I ran PBE calculations in SIESTA for 13 films with (100) faces, and the table collects their work function and density of states near the Fermi level. Before these calculations, the structures had been relaxed with PBEsol.

```
crystal          crystal structure                    film  work function (eV)  DOS within 0.2 eV of the Fermi level (states/eV per atom)
Hf10Hg2Pd3(100)                  –  8 Å, Hg at the surface                2.69                                                      1.005
SrRu2As2(100)               I4/mmm                   8.3 Å                3.65                                                      0.833
ZrTiSi3Ge(100)                  C2                   8.7 Å                3.75                                                      0.464
V2Ga5(100)                  P4/mbm                  13.3 Å                4.03                                                      0.661
TiTaSi2Ge2(100)                 C2                   8.5 Å                4.12                                                      0.609
CoNiCu(100)                   I4mm                   3.7 Å                4.16                                                      1.243
TaInPd6(100)                     –  8 Å, Ta at the surface                4.42                                                      0.631
Pd2SiGe(100)                  P2_1                   4.9 Å                4.42                                                      0.244
Ni2SiGe(100)                Pmn2_1                   8.4 Å                4.45                                                      0.471
TiSe(100)                     Pnma                   9.6 Å                4.54                                                      0.768
NiAs2(100)                    Pnnm                   9.5 Å                4.63                                                      0.324
Co2PtIr(100)                 I-4m2                   5.5 Å                4.73                                                      1.726
AuBiTe4(100)                  P2/m                   5.9 Å                4.90                                                      0.812
```

Between density of states near the Fermi level and work function there is no clear pattern in this table.